## Results for crystals of three elements, band gaps

Calculated band gaps are given for 9 crystals of three elements. The calculations were done with mBJ in VASP 6.6.1. For the structures, an earlier relaxation with LDA was used. The mean atomic mass is fixed by the formula. It is not obtained from the calculations.

```
crystal   structure  mean atomic mass (u)  band gap (eV)
Li2HfO3        C2/m                 40.06          5.910
NaScO2         R-3m                 24.99          5.629
KScO2          R-3m                 29.01          5.309
RbScO2         R-3m                 40.61          4.806
MgZn2S3          Cm                 41.87          4.137
MgCdS2         P3m1                 50.21          3.515
ScAgO2         R-3m                 46.21          2.972
Zr5SiN8         I-4                 42.59          2.067
Al2InAs3       P3m1                 65.59          1.763
```

In most cases, a higher mean atomic mass goes with a smaller band gap. Exceptions may occur. Against this tendency, the band gap of MgCdS2 (3.515 eV) is larger than that of Zr5SiN8 (2.067 eV), although MgCdS2 has a higher mean atomic mass (50.21 u against 42.59 u). Down one group, with all else kept, the band gap falls step by step: NaScO2 5.629 eV, KScO2 5.309 eV, RbScO2 4.806 eV. For MgZn2S3, the mean atomic mass is 41.87 u, and for Zr5SiN8, 42.59 u. These are nearly the same. The band gap values, 4.137 eV and 2.067 eV, are not.